The mean nearest-neighbour distance and Young's modulus given here for 14 crystals of space group P-43m are calculated values, obtained with PBE in VASP 6.6.1.

\begin{tabular}{lrr}
\hline
crystal & mean nearest-neighbour distance (Å) & Young's modulus (GPa) \\
\hline
Na3AgI4 & 2.9652 & 7.7 \\
NaLi4Ag3Se4 & 2.7198 & 40.6 \\
Sn3As4 & 2.6862 & 51.1 \\
ZnCd3O4 & 2.0957 & 60.5 \\
Al3InSb4 & 2.7254 & 66.2 \\
Ge3As4 & 2.5082 & 70.5 \\
Al4Sb3P & 2.5411 & 81.1 \\
Si3As4 & 2.4267 & 95.1 \\
MgZn3O4 & 1.9920 & 113.3 \\
LiZnN & 2.1579 & 161.3 \\
Ti4NiPt3Si4 & 2.4696 & 192.0 \\
AlB3As4 & 2.1762 & 194.3 \\
Ti4Ni3PtSi4 & 2.4332 & 214.9 \\
Hf3SiO8 & 1.9084 & 239.5 \\
\hline
\end{tabular}

Among the crystals listed, Hf3SiO8 has the highest Young's modulus, at 239.5 GPa, and Na3AgI4 the lowest, at 7.7 GPa. A general tendency is observed for the mean nearest-neighbour distance to fall as the Young's modulus rises. The tendency is not followed by Ti4NiPt3Si4 and ZnCd3O4. Although the Young's modulus of Ti4NiPt3Si4 is higher (192.0 GPa against 60.5 GPa), its mean nearest-neighbour distance is larger than that of ZnCd3O4 (2.4696 Å against 2.0957 Å). A further exception is formed by Ti4Ni3PtSi4 and MgZn3O4: Ti4Ni3PtSi4 has the higher Young's modulus of the two (214.9 GPa against 113.3 GPa), yet its mean nearest-neighbour distance is larger than that of MgZn3O4 (2.4332 Å against 1.9920 Å). A steady fall of the Young's modulus is found along the series Si3As4 95.1 GPa, Ge3As4 70.5 GPa, Sn3As4 51.1 GPa, where only one element changes down a group.